This section reports the formation energy, mean nearest-neighbour distance and density of states near the Fermi level of 12 crystals of space group Pmm2 that contain lead. The values were calculated with VASP, using PBEsol.

| crystal | formation energy (eV/atom) | mean nearest-neighbour distance (Å) | DOS within 0.2 eV of the Fermi level (states/eV per atom) |
|---|---|---|---|
| HgPbTeS | −0.20 | 2.7472 | 0.1 |
| GeSn2Pb | 0.15 | 2.7403 | 0.1 |
| LaPt2GePb | −0.71 | 2.7142 | 0.6 |
| TiMnZnPb | 0.19 | 2.6530 | 0.8 |
| Li2TiPbSe4 | −0.92 | 2.6304 | 0.2 |
| GaCu6Pb | 0.06 | 2.5450 | 0.3 |
| AlCu6Pb | 0.02 | 2.5421 | 0.3 |
| ZnPbSbP | 0.11 | 2.5173 | 0.2 |
| BaZrNbPbO6 | −2.75 | 2.1692 | 0.3 |
| Si3Ge2PbC2 | 0.38 | 2.0791 | 0.2 |
| VPb2AsO6 | −1.60 | 1.9392 | 0.2 |
| SiPbC2 | 0.85 | 1.8916 | 0.3 |

Within this set, the formation energy cannot be inferred from the mean nearest-neighbour distance in any clear way. The lowest formation energy was calculated for BaZrNbPbO6, −2.75 eV/atom, whereas SiPbC2 reaches the highest formation energy in the set, 0.85 eV/atom.